Distance to the site's neighbours and change in volume per atom of point defects in crystals that contain scandium

Below are distance to the site's neighbours and change in volume per atom for 13 point defects in crystals that contain scandium. All numbers come from r2SCAN calculations run in VASP 6.6.1.

```
crystal      crystal structure                      defect  mean distance to neighbours (Å)  change in volume (%)
ScRu2                 P6_3/mmc                      25% Ti                           3.0304                 -1.67
ScCo3B2                 P6/mmm  Hf-doped, cell of 36 atoms                           2.8352                 -0.09
Sc5Si3                P6_3/mcm                      10% Ti                           2.7783                 -2.65
ScS                  rock salt                    12.5% Se                           2.7628                  2.13
YSc2N3                    C2/c                     5.56% C                           2.3526                  0.61
ScInN2                    Pmm2                     16.7% C                           2.3340                  1.88
Y3Sc4N7                    R3m                    16.7% Hf                           2.2555                 -1.98
NaScSe2O6                 Pnma   Y-doped, cell of 40 atoms                           2.2417                  2.68
Sc2AlInN4                   Cm                    12.5% Hf                           2.2185                  0.19
Sc5InN6                   P2/m  Al-doped, cell of 24 atoms                           2.1739                 -2.09
Sc3AlN4                 I4/mmm  Si-doped, cell of 32 atoms                           2.1496                  0.91
ScAlGaN3                  P3m1  Ti-doped, cell of 24 atoms                           2.1489                 -1.47
Sc2Al3In2N7                R3m                    16.7% Si                           1.9743                 -1.82
```

At 3.0304 Å, the distance to the site's neighbours of ScRu2 with 25% Ti is the largest in the set, while Sc2Al3In2N7 with 16.7% Si sits at the bottom with 1.9743 Å. Here the distance to the site's neighbours gives no useful hint about the change in volume per atom. Splitting the table, the 8 crystals that contain nitrogen give a mean distance to the site's neighbours of 2.2009 Å, and the remaining ones 2.7297 Å. The distance to the site's neighbours hardly separates Sc5Si3 with 10% Ti (2.7783 Å) from ScS with 12.5% Se (2.7628 Å), yet the change in volume per atom does: -2.65 % against 2.13 %.